On the formation energies of crystals of four elements

For 8 crystals of four elements I calculated the formation energies with r2SCAN, using VASP, and the following table sets out the results. The mean atomic mass is taken from the formula, so it is not a calculated result like the rest of the table.

| crystal | structure | mean atomic mass (u) | formation energy (eV/atom) |
|---|---|---|---|
| RbKBa5Sr | Amm2 | 112 | 0.124 |
| Cu3AuPd2Sn6 | R3 | 109 | -0.194 |
| Cd3Ag2Au3Pd4 | P-3m1 | 131 | -0.247 |
| Al6Ni2CuPt | P3m1 | 54 | -0.663 |
| Y2GaInSe6 | P-3m1 | 84 | -1.061 |
| K2GeSnBr6 | Pm | 75 | -1.346 |
| Sc3Al2InN6 | Cm | 32 | -1.473 |
| Ca2ZrSnO6 | Fm-3m | 39 | -2.933 |

If I compare two crystals from the table, the one with the higher formation energy more often than not has the higher mean atomic mass. Compare RbKBa5Sr and Cd3Ag2Au3Pd4. The formation energy is 0.124 eV/atom for RbKBa5Sr and -0.247 eV/atom for Cd3Ag2Au3Pd4, the mean atomic mass 112 u and 131 u. Here the crystal with the higher formation energy has the lower mean atomic mass, contrary to the trend. At one end of the range in formation energy stands RbKBa5Sr with 0.124 eV/atom, at the other Ca2ZrSnO6 with -2.933 eV/atom.